**Calculated maximum zone-centre phonon frequency without LO shift and minimum optical phonon frequency for crystals that contain tungsten**

Here are calculated maximum zone-centre phonon frequency without LO shift and minimum optical phonon frequency for 11 crystals that contain tungsten. The calculations were done with GFN1-xTB in tblite. The mean atomic mass column comes from the chemical formula alone.

```
crystal    structure  max. phonon at Γ, no LO shift (cm⁻¹)  min. optical phonon at Γ (cm⁻¹)  mean atomic mass (u)
WS2              R3m                                 444.9                            309.8                  82.7
Ru11W            R32                                 206.6                            102.7                 108.0
Ir7W           Fm-3m                                 142.6                             62.2                 191.2
TaW6            Fmmm                                 255.4                             46.8                 183.4
TiW6            Fmmm                                 359.2                             42.8                 164.4
TaW2MoS8        Pmm2                                 431.7                             20.8                  75.1
ZrTaW2S8        Pmm2                                 400.7                             20.1                  74.7
NbWMo2Se8       Pmm2                                 297.1                             15.8                  91.7
W2Se3S         P-6m2                                 415.2                             15.7                 106.1
ZrW3Se8        P-6m2                                 299.4                             12.9                 106.2
AlW6            Fmmm                                 282.5                            −71.4                 161.4
```

On the whole, mean atomic mass falls as maximum zone-centre phonon frequency without LO shift rises in this table, with some exceptions. WS2 does not fit the trend. Compared with ZrTaW2S8, its maximum zone-centre phonon frequency without LO shift is higher (444.9 cm⁻¹ against 400.7 cm⁻¹), while its mean atomic mass is higher (82.7 u against 74.7 u). A further case is TiW6 compared with Ru11W. Its maximum zone-centre phonon frequency without LO shift is higher (359.2 cm⁻¹ versus 206.6 cm⁻¹), and still the mean atomic mass comes out higher for TiW6, at 164.4 u against 108.0 u for Ru11W. The highest maximum zone-centre phonon frequency without LO shift in the table belongs to WS2 (444.9 cm⁻¹), the lowest to Ir7W (142.6 cm⁻¹). Mean maximum zone-centre phonon frequency without LO shift: 423.1 cm⁻¹ for the 4 crystals that contain sulfur, 263.3 cm⁻¹ for all others. If you see a negative frequency in this table, read it as imaginary. It tells us that the structure is not stable in the form I computed.